GPAW was used to compute the band gap and effective hole mass of 10 crystals that contain potassium with LDA. The table collects the results. A separate method, r2SCAN, was used earlier to relax the crystal structures. One column needs no calculation. The mean atomic mass comes straight from the formula.

```
crystal           band gap (eV)  mean atomic mass (u)  hole mass (mₑ)
RbKS3 (Cmc2_1)              1.2                    44           2.666
RbKTe3 (Cmc2_1)             0.6                   101           0.814
K2NaRhF6 (Fm-3m)            1.8                    32           5.850
K2TeCl6 (P2_1/c)            2.6                    46           1.905
KLaHf2O6 (I-42m)            3.9                    63           1.250
CsKH2F4 (I422)              6.2                    31           2.859
K3InF6 (Fm-3m)              5.0                    35           2.040
K2IBr (P4/mmm)              3.7                    71           1.191
K2SrC2O6 (R-3m)             3.7                    26           2.476
K6ZnTe4 (P6_3mc)            1.4                    74           0.688
```

The effective hole mass ranges from 0.688 mₑ for K6ZnTe4 up to 5.850 mₑ for K2NaRhF6. As a rule, the mean atomic mass goes down as the effective hole mass goes up. It is a tendency, not a law. Not every crystal fits. K2NaRhF6 has a larger effective hole mass than K2SrC2O6, 5.850 mₑ against 2.476 mₑ. Yet its mean atomic mass is higher, 32 u against 26 u. On average, the effective hole mass is 3.583 mₑ for the 3 crystals that contain fluorine, and 1.570 mₑ for the others.